For each of 8 crystals of space group I-4m2 that contain phosphorus, the table gives density, isotopically pure lattice thermal conductivity at 300 K and lattice parameter c. Values are results of PBEsol calculations carried out with VASP.

\begin{tabular}{lrrr}
\hline
crystal & density (g/cm³) & lattice thermal conductivity at 300 K, single isotopes (W/(m K)) & c (Å) \\
\hline
GaIn2AsP2 & 4.949 & 18.7 & 17.50 \\
GaIn2P3 & 4.612 & 37.9 & 17.26 \\
B3SbP2 & 4.439 & 190.1 & 14.38 \\
AlGa2As2P & 4.395 & 36.3 & 16.78 \\
B3PN2 & 3.330 & 217.2 & 11.86 \\
Al2InP3 & 3.296 & 28.5 & 16.79 \\
Al3SbP2 & 3.168 & 25.5 & 17.05 \\
Al2BP3 & 2.527 & 44.1 & 16.03 \\
\hline
\end{tabular}

A larger lattice parameter c mostly goes with a lower isotopically pure lattice thermal conductivity at 300 K in this set. The tendency does not hold for GaIn2P3 compared with Al2InP3. With a larger lattice parameter c (17.26 Å, against 16.79 Å for Al2InP3), GaIn2P3 has a higher isotopically pure lattice thermal conductivity at 300 K, 37.9 W/(m K) against 28.5 W/(m K).